This table contains 6 films that contain silicon and their work function, density of states near the Fermi level and net spin moment per atom, each calculated with LDA in CP2K 2026.2. All structures were relaxed with PBE before these calculations.

| crystal | crystal structure | film | work function (eV) | DOS within 0.2 eV of the Fermi level (states/eV per atom) | net moment per atom (μB) |
|---|---|---|---|---|---|
| CoNiSi2(110) | Pmm2 | 6.6 Å | 5.04 | 0.6 | 0.00 |
| MnSi(001) | P2_13 | 6.8 Å | 4.33 | 0.7 | 0.92 |
| Mn2CoSi(110) | F-43m | 4.0 Å | 3.96 | 0.8 | 2.06 |
| Fe3Si(110) | Fm-3m | 4.0 Å | 4.63 | 1.1 | 1.82 |
| CaMnSi(100) | P4/nmm | 7.9 Å | 3.35 | 0.6 | 0.73 |
| Fe2SiGe(100) | P2_1 | 4.6 Å | 4.64 | 0.7 | 1.01 |

The largest net spin moment per atom in the table belongs to Mn2CoSi(110), at 2.06 μB. The smallest net spin moment per atom belongs to CoNiSi2(110), at 0.00 μB. The net spin moment per atom is mostly larger where the density of states near the Fermi level is higher, though not in every case. Fe3Si(110) and Mn2CoSi(110) run against this tendency: Fe3Si(110) has the higher density of states near the Fermi level (1.1 states/eV per atom against 0.8 states/eV per atom), yet its net spin moment per atom is smaller (1.82 μB against 2.06 μB).